Computed values of Young's modulus, formation energy and bulk modulus for crystals of space group Cm

Calculations with MACE-MPA-0 in MACE 0.3.16 yield the Young's modulus, formation energy and bulk modulus of 11 crystals of space group Cm, which the table collects.

```
crystal       Young's modulus (GPa)  formation energy (eV/atom)  bulk modulus (GPa)
K2Pt4Se3S3                    36.87                      -0.668                  29
ScBSb2                        55.21                      -0.190                  42
AlGa2InSb4                    59.89                      -0.148                  47
AlIn2TlSbAs3                  50.47                      -0.153                  48
Si8GeSn2Pb                    77.29                       0.170                  68
Si5Ge6Sn                      91.43                       0.052                  69
Ga7InAs3P5                   100.84                      -0.374                  75
Sc3Al2GaN6                   145.06                      -1.382                 142
Ni5Cu                        202.09                       0.033                 180
Fe2Co3Ni6Ru                  227.83                       0.046                 187
Ti2TaN3                      373.11                      -1.342                 316
```

Knowing the bulk modulus of a crystal here says little about its formation energy. No crystal here exceeds Si8GeSn2Pb in formation energy, and none falls below Sc3Al2GaN6.